Below are calculated values for 7 crystals of four elements. The table gives the volume per atom and density, computed with PBE in the unnamed plane-wave code. Unlike the other columns, the mean atomic mass was not calculated. It is taken from the formula. Not every crystal here is known to exist. Some are only hypothetical, and the calculations cannot tell which can be made.

```
crystal     structure  mean atomic mass (u)  volume per atom (Å³)  density (g/cm³)
Mg2Cd4PdPt       Pmm2                   100                 18.88            8.791
Sr2LaNbO6      P4/mmm                    50                 16.43            5.085
NiIrSiGe         Pmm2                    88                 13.54           10.780
KNb2BiO6        Fm-3m                    53                 13.33            6.599
YScNb2O8           P2                    37                 12.43            4.982
AlGaW2B2         C2/m                    81                 11.77           11.424
Al2CuAuO4       P-6m2                    47                 10.87            7.224
```

Of all crystals in the table, AlGaW2B2 has the highest density and YScNb2O8 the lowest. In general, a higher mean atomic mass goes with a higher density. Mg2Cd4PdPt and AlGaW2B2 go against this. Mg2Cd4PdPt has a higher mean atomic mass (100 u against 81 u), yet its density is lower (8.791 g/cm³ against 11.424 g/cm³). Mg2Cd4PdPt is less dense than AlGaW2B2, although its atoms are heavier. They take up more room. The volume per atom is 18.88 Å³ for Mg2Cd4PdPt and 11.77 Å³ for AlGaW2B2. Of the crystals in the table, 4 contain oxygen. They average 5.973 g/cm³ in density. The remaining crystals average 10.332 g/cm³.